**Calculated bulk modulus, effective electron mass and shear modulus of crystals of two elements**

Calculated values of bulk modulus, effective electron mass and shear modulus are given for 16 crystals of two elements. All calculations were carried out in GPAW 26.7.0 at the r2SCAN level.

```
crystal     structure  bulk modulus (GPa)  electron mass (mₑ)  shear modulus (GPa)
InP       zinc blende                69.1                0.07                   35
InP          wurtzite                68.6                0.08                   34
CdSe      zinc blende                52.4                0.09                   15
SnC            P6_3mc               138.4                0.10                   96
ZnSe         wurtzite                65.5                0.13                   30
CdS          wurtzite                61.3                0.16                   17
MgSe        rock salt                66.8                0.30                   47
GaP       zinc blende                90.4                0.30                   56
LiH         rock salt                35.4                0.31                   43
AlAs      zinc blende                76.5                0.31                   45
KI          rock salt                12.8                0.34                    7
Li2Se    antifluorite                34.8                0.37                   28
SrSe        rock salt                45.0                0.39                   30
CsF         rock salt                25.8                0.42                   10
BaS         rock salt                44.7                0.43                   26
KF          rock salt                35.8                0.55                   18
```

When the crystals are compared in pairs, the one with the larger effective electron mass usually has the lower bulk modulus. This does not hold for AlAs compared with CdSe. With a larger effective electron mass, 0.31 mₑ versus 0.09 mₑ, AlAs nonetheless has a higher bulk modulus, 76.5 GPa versus 52.4 GPa.